We calculated the density, band gap and volume per atom for 11 crystals of space group P2_1/m and collected the results in the table below. The method was r2SCAN+D3(BJ), and the program was VASP. The mean atomic mass depended only on the formula, so it was not part of the calculated results.

```
crystal,density (g/cm³),band gap (eV),mean atomic mass (u),volume per atom (Å³)
SnTeSe,6.1,0.0,108.4,29.5
WMoTe4,8.4,0.0,131.7,25.9
ZrTe2S,6.1,0.0,94.6,25.8
TiTeSe,5.7,0.0,84.8,24.7
ZrSeS,4.6,0.9,67.4,24.3
ZrSe3,5.7,0.6,82.0,24.0
Sn2SeS3,4.8,1.3,68.8,23.9
HfSeS,6.7,1.0,96.5,23.8
P4S5,2.3,2.6,31.6,22.7
W2Se3S,8.8,1.1,106.1,19.9
CdSnO2,6.5,0.6,65.8,16.8
```

The 4 crystals that contain tellurium had a mean band gap of 0.0 eV. For the other crystals the mean was 1.2 eV. When we sorted the crystals by volume per atom, the band gap mostly went the other way: where the volume per atom was larger, the band gap was usually smaller. Not all crystals followed this. Compared with CdSnO2, Sn2SeS3 had a larger volume per atom, 23.9 Å³ against 16.8 Å³, and still a larger band gap, 1.3 eV against 0.6 eV.